Calculated density of states near the Fermi level and net spin moment per atom of crystals that contain selenium

For each of 7 crystals that contain selenium, the density of states near the Fermi level and net spin moment per atom were calculated with r2SCAN using the unnamed code and are given in the table below. Structural relaxation was done separately, with rVV10, prior to these calculations.

| crystal | structure | DOS within 0.2 eV of the Fermi level (states/eV per atom) | net moment per atom (μB) |
|---|---|---|---|
| TaMnTe2Se2 | P-6m2 | 0.426 | 0.576 |
| ReSnSe2S2 | Cm | 0.338 | 0.230 |
| ReMoSe3S | P3m1 | 0.389 | 0.161 |
| TaCrTe2Se2 | P-6m2 | 0.739 | 0.350 |
| Mn2SbPSe6 | R3 | 0.291 | 0.800 |
| MnFeSeS | Pmm2 | 0.558 | 0.982 |
| ReMoSe4 | P-6m2 | 0.645 | 0.166 |

The net spin moment per atom does not follow the density of states near the Fermi level in any clear way here. Of all entries, TaCrTe2Se2 has the highest density of states near the Fermi level (0.739 states/eV per atom). The lowest belongs to Mn2SbPSe6 (0.291 states/eV per atom).

The calculations do not address whether these crystals can all be made. Some have not been made.